We calculated the change in volume per atom and distance to the site's neighbours of 9 indium-doped crystals with PET-OMat-S. The calculations were run in UPET, and the results are collected in the table below.

| crystal | crystal structure | defect | change in volume (%) | mean distance to neighbours (Å) |
|---|---|---|---|---|
| Cd5Se4S | R3m | In-doped, cell of 30 atoms | 0.592 | 2.6653 |
| CoRh2O4 | spinel | In-doped, cell of 28 atoms | 2.758 | 2.1058 |
| KAlSiO4 | P6_3 | In-doped, cell of 42 atoms | 4.903 | 2.0313 |
| PtS | P4_2/mmc | In-doped, cell of 32 atoms | 1.742 | 2.5814 |
| MgZnO2 | C2/m | In-doped, cell of 36 atoms | 3.115 | 2.2185 |
| TiCo2Sn | Heusler | In-doped, cell of 32 atoms | -0.005 | 2.6516 |
| Si3GeO8 | P2/m | In-doped, cell of 48 atoms | 4.146 | 2.0737 |
| Mg2Zn3O5 | Imm2 | In-doped, cell of 30 atoms | 3.126 | 2.1302 |
| Mo5SiB2 | I4/mcm | In-doped, cell of 32 atoms | 2.337 | 2.7241 |

As a rule, crystals with a larger change in volume per atom have a smaller distance to the site's neighbours, though the tendency is not strict. In-doped Mo5SiB2 and In-doped TiCo2Sn show an exception. The change in volume per atom is larger for In-doped Mo5SiB2 (2.337 %, against -0.005 % for In-doped TiCo2Sn), yet the distance to the site's neighbours of In-doped Mo5SiB2 is larger: 2.7241 Å against 2.6516 Å. The distance to the site's neighbours ranges from 2.0313 Å for In-doped KAlSiO4 to 2.7241 Å for In-doped Mo5SiB2.